# Table of gap between filled and empty levels, maximum atomic spin moment and defect formation energy: chlorine vacancies

For 7 chlorine vacancies, gap between filled and empty levels, maximum atomic spin moment and defect formation energy were calculated with PBE+D3(BJ), using VASP. The table gives the results.

```
crystal  crystal structure                                                                               defect  gap between filled and empty levels (eV)  max. spin moment of an atom (μB)  defect formation energy (eV)
HfTiCl8                 P2                                           Cl vacancy (site 3 of 4), cell of 29 atoms                                       0.1                               0.8                           2.3
ZrCl4                 P2/c                                           Cl vacancy (2-fold site), cell of 29 atoms                                       0.4                               0.4                           1.4
MgZnCl4               P2/m                                 Cl vacancy (next to 1 Mg and 2 Zn), cell of 23 atoms                                       0.4                               0.3                           4.0
NbS2Cl2               C2/m                                                         Cl vacancy, cell of 29 atoms                                       0.5                               0.5                           3.1
HfCl4                 P2/c                                           Cl vacancy (1-fold site), cell of 29 atoms                                       0.6                               0.4                           3.7
MgCl2            CdI2 type                                                         Cl vacancy, cell of 26 atoms                                       0.9                               0.0                           1.7
AlCl3                 C2/m  Cl vacancy (site 1 of 2), −1.5% biaxial strain in the (001) plane, cell of 31 atoms                                       1.1                               0.1                           1.8
```

As a rule, where the maximum atomic spin moment is larger, the gap between filled and empty levels is smaller. The tendency does not always hold. For the Cl vacancy in NbS2Cl2, the maximum atomic spin moment is larger than for the Cl vacancy in ZrCl4 (0.5 μB against 0.4 μB), and still its gap between filled and empty levels is larger (0.5 eV against 0.4 eV). Of all entries, the Cl vacancy in AlCl3 shows the largest gap between filled and empty levels (1.1 eV) and the Cl vacancy in HfTiCl8 the smallest (0.1 eV). For these energies, the defects carry no charge and atoms are exchanged with the pure elements.